### Crystals of space group I4/m: band gaps

For a first look at crystals of space group I4/m, the table shows the band gaps of 10 of them, as calculated with WC in SIESTA. The crystal structures themselves come from an earlier relaxation with PBEsol, a separate method. One column is different from the rest: the mean atomic mass follows from the formula and is not a calculated result.

```
crystal    band gap (eV)  mean atomic mass (u)
Sr2ZrTiO6           2.65                  41.0
LuAu4               0.00                 192.6
Sr2RuSnO6           0.00                  49.1
Sc4AlN5             0.19                  27.7
Sr2ZrSnO6           3.94                  48.1
Sr2TiSnO6           2.96                  43.8
Sr2ZrRuO6           0.00                  46.4
SrTiO3              2.92                  36.7
Ca2ZrRuO6           0.00                  36.8
Sr2HfSnO6           4.05                  56.8
```

For Sr2TiSnO6 2.96 eV, Sr2ZrSnO6 3.94 eV, Sr2HfSnO6 4.05 eV, where one element moves down its group and the rest stays the same, the band gap grows from each crystal to the next. If you compare the band gap with the mean atomic mass, no clear pattern shows up in this table. Averaged over the 3 crystals that contain ruthenium, the band gap is 0.00 eV. Over all the others, it is 2.39 eV.